Unnamed-code calculations with PBEsol gave the distance to the site's neighbours, change in volume per atom and density of states near the Fermi level of the 19 point defects in crystals that contain copper tabulated below.

```
crystal     crystal structure                      defect  mean distance to neighbours (Å)  change in volume (%)  DOS within 0.4 eV of the Fermi level (states/eV per atom)
Ta4Co6CuRh                 Cm                    16.7% Fe                             2.58                 0.464                                                      1.239
ThCu2                  P6/mmm                    8.33% Co                             2.53                -0.166                                                      0.746
GaCuTe2                   R3m                       25% P                             2.38                -9.316                                                      0.266
Th8Cd3Cu                 P422  Al-doped, cell of 24 atoms                             2.74                -0.590                                                      1.179
CuAg2Sn                  Pmm2                      25% Au                             2.92                 2.135                                                      0.258
CuAg5Sn2                   Pm                      10% Au                             2.92                 0.028                                                      0.251
CuSn                NiAs type  Ni-doped, cell of 32 atoms                             2.59                -0.771                                                      0.301
Ni2Cu2N                P4/mmm                      25% Al                             1.94                 1.766                                                      0.487
Cu                        fcc                    1.85% Be                             2.48                -0.385                                                      0.297
Al3Cu                  P4/mmm  In-doped, cell of 32 atoms                             2.93                 1.877                                                      0.346
Cu5AgSn2                 Amm2                      10% Au                             2.80                 3.335                                                      0.276
Co5Cu                  Pmn2_1                      10% Fe                             2.47                 0.621                                                      1.004
SrCuAs               P6_3/mmc                    4.17% Sn                             2.54                 0.827                                                      0.129
Ti2Cu                  I4/mmm  Ni-doped, cell of 27 atoms                             2.73                -0.542                                                      0.734
Ni2Cu3                   R-3m                    7.14% Pt                             2.54                 1.440                                                      0.847
Co2Cu                    P2/m                      25% Pd                             2.52                 3.267                                                      1.136
Cu3SbSe4                I-42m                    8.33% Pb                             2.85                 4.547                                                      0.447
YMgCu                   P-62m                    11.1% Lu                             3.12                -0.553                                                      0.842
AlCu                     C2/m                      20% Hg                             2.76                 4.595                                                      0.239
```

The change in volume per atom ranges from -9.316 % for GaCuTe2 with 25% P to 4.595 % for AlCu with 20% Hg. No clear link between distance to the site's neighbours and change in volume per atom appears here.